# Calculated maximum gap near the Fermi level and change in volume per atom for point defects in crystals that contain arsenic

The table gives calculated values of the maximum gap near the Fermi level and change in volume per atom for 8 point defects in crystals that contain arsenic. The calculations were done in the unnamed code with r2SCAN.

```
crystal,crystal structure,defect,max. gap near the Fermi level (eV),change in volume (%)
In7As4P3,R3,"Ge-doped, cell of 28 atoms",0.4,0.1
AlGaBAs3,P3m1,"Zn-doped, cell of 54 atoms",0.5,-0.3
BeCdGe2As4,I-4,"Si-doped, cell of 40 atoms",0.7,-0.5
Al2In2SbAs3,Pmm2,"P-doped, cell of 32 atoms",0.8,-0.7
YAlAsP,Pmm2,"Te-doped, cell of 32 atoms",0.9,1.7
Mg2Si2AsP3,C2,16.7% S,1.2,1.1
AlAs,zinc blende,6.25% Bi,1.5,2.1
Al4AsP3,Amm2,"C-doped, cell of 48 atoms",1.6,-2.2
```

Looking at the change in volume per atom, the two ends of the range are AlAs with 6.25% Bi with 2.1 % and C-doped Al4AsP3 with -2.2 %. In this table, there is no clear relation between the maximum gap near the Fermi level and the change in volume per atom.